For 12 crystals that contain gallium, the Fermi velocities were calculated with PBE+D3(BJ) using GPAW 26.7.0. The results are given in the table below. Unlike the other columns, the mean atomic mass was derived from the chemical formula rather than from the calculations.

| crystal | structure | mean Fermi velocity (×10⁵ m/s) | mean atomic mass (u) |
|---|---|---|---|
| Al2Ga | CdI2 type | 14.4 | 41.23 |
| GaP | WC type | 10.5 | 50.35 |
| GaS | P6_3/mmc | 6.6 | 50.89 |
| GaCuAsCl | R3m | 3.9 | 60.91 |
| GaInAsN | Pmm2 | 4.6 | 68.37 |
| GaSbAsN | Pmm2 | 5.7 | 70.10 |
| GaAs | NiAs type | 8.8 | 72.32 |
| GaAs | rock salt | 9.4 | 72.32 |
| GaSe | NiAs type | 8.8 | 74.35 |
| GaSe | zinc blende | 4.1 | 74.35 |
| Ga2BiSb | P4mm | 6.0 | 117.55 |
| LuGaIn2 | P4/mmm | 7.3 | 118.58 |

The Fermi velocity and the mean atomic mass did not show any consistent trend with respect to each other in this set. The Fermi velocity was highest for Al2Ga (14.4 ×10⁵ m/s) and lowest for GaCuAsCl (3.9 ×10⁵ m/s).